Table: Fermi velocity, lattice parameter c, volume per atom and density for crystals of space group P4/mmm that contain carbon

This table lists the Fermi velocity, lattice parameter c, volume per atom and density of 7 crystals of space group P4/mmm that contain carbon. All values were calculated with WC in Quantum ESPRESSO 7.5.

| crystal | mean Fermi velocity (×10⁵ m/s) | c (Å) | volume per atom (Å³) | density (g/cm³) |
|---|---|---|---|---|
| ZrTaC2 | 7.49 | 4.55 | 11.801 | 10.4 |
| HfTaC2 | 7.97 | 4.52 | 11.596 | 13.7 |
| ZrNbCN | 7.86 | 4.48 | 11.559 | 7.5 |
| TaNbC2 | 8.61 | 4.45 | 11.048 | 11.2 |
| HfTiCN | 6.88 | 4.46 | 10.827 | 9.7 |
| TiTaC2 | 6.87 | 4.38 | 10.528 | 10.0 |
| TaVC2 | 5.29 | 4.31 | 10.065 | 10.6 |

Now compare volume per atom and Fermi velocity. Crystals with a larger volume per atom mostly have a higher Fermi velocity as well. This is a tendency, not a strict rule. Not every pair follows the trend. For ZrTaC2 the volume per atom is 11.801 Å³ and the Fermi velocity is 7.49 ×10⁵ m/s. For TaNbC2 they are 11.048 Å³ and 8.61 ×10⁵ m/s. So ZrTaC2 has the larger volume per atom, but its Fermi velocity is lower. For TaNbC2 the Fermi velocity is 8.61 ×10⁵ m/s. No crystal in the table goes above that. For TaVC2 it is 5.29 ×10⁵ m/s, and none goes below. Now follow one group of the periodic table: TiTaC2 6.87 ×10⁵ m/s, ZrTaC2 7.49 ×10⁵ m/s, HfTaC2 7.97 ×10⁵ m/s. Only one element changes, moving down the group. The Fermi velocity rises at each step.